Crystals of three elements: band gaps

We consider here 9 crystals of three elements, whose band gaps were computed with PBE in GPAW and are listed in the table that follows. Before these calculations, the structures were relaxed using rVV10. It should be borne in mind that the mean atomic mass follows from the formula rather than from the calculations. The band gaps obtained with PBE are, as a rule, smaller than those found by experiment.

```
crystal,mean atomic mass (u),band gap (eV)
GaSBr (Pmmn),60.6,1.433
GeSn3O4 (Cm),61.6,1.372
W3MoTe8 (P-6m2),139.0,0.772
Ga2Ge2O5 (P-3m1),40.5,0.672
Pb4S3O (Pm),117.6,0.390
ReMoTe4 (Pm),132.1,0.000
GePbC2 (P-6m2),76.0,0.000
Ga2Ge2S5 (P-3m1),49.4,0.000
Ru2Br3Cl3 (Amm2),68.5,0.000
```

As far as these crystals are concerned, the mean atomic mass and the band gap seem to vary independently.